### Point defects in crystals that contain copper: defect formation energy and outward shift of the neighbours

The table below lists the defect formation energy and outward shift of the neighbours of 11 point defects in crystals that contain copper, calculated with PET-OMat-S in UPET.

| crystal | crystal structure | defect | defect formation energy (eV) | mean outward shift of neighbours (Å) |
|---|---|---|---|---|
| AlInCu2Se4 | P-3m1 | Al vacancy, cell of 31 atoms | 3.5 | 0.14 |
| CoCu2SiS4 | I-42m | Si vacancy, cell of 31 atoms | 2.7 | 0.07 |
| Mg2Cu3Au | R-3m | Au-on-Cu antisite, −0.75% biaxial strain in the (0001) plane, cell of 24 atoms | -0.3 | 0.05 |
| MgCuP | Pnma | Cu-on-P antisite, cell of 24 atoms | 1.8 | 0.01 |
| Ti2AlCu | P4/mmm | Cu-on-Al antisite, cell of 32 atoms | 0.8 | -0.01 |
| GaCu3 | P6_3/mmc | Cu-on-Ga antisite, cell of 24 atoms | 0.5 | -0.02 |
| TiNiCu | I4mm | Ni vacancy, cell of 26 atoms | 1.9 | -0.02 |
| MgCu4Sn | F-43m | Sn vacancy, cell of 23 atoms | 1.8 | -0.05 |
| Al5Co2Cu2Pt | P4mm | Al vacancy (site 1 of 5), cell of 39 atoms | 2.0 | -0.06 |
| CaCuSb | P6_3/mmc | Sb vacancy, cell of 23 atoms | 3.1 | -0.12 |
| CdCu2SnSe4 | I-42m | Sn vacancy, cell of 31 atoms | 2.8 | -0.21 |

Of the crystals in the table, the Al vacancy in AlInCu2Se4 has the largest outward shift of the neighbours (0.14 Å) and the Sn vacancy in CdCu2SnSe4 the smallest (-0.21 Å). The outward shift of the neighbours does not appear to follow the defect formation energy in any consistent way across this set of crystals. Only neutral defects are treated, with energies defined relative to the pure elements as the source and sink of atoms.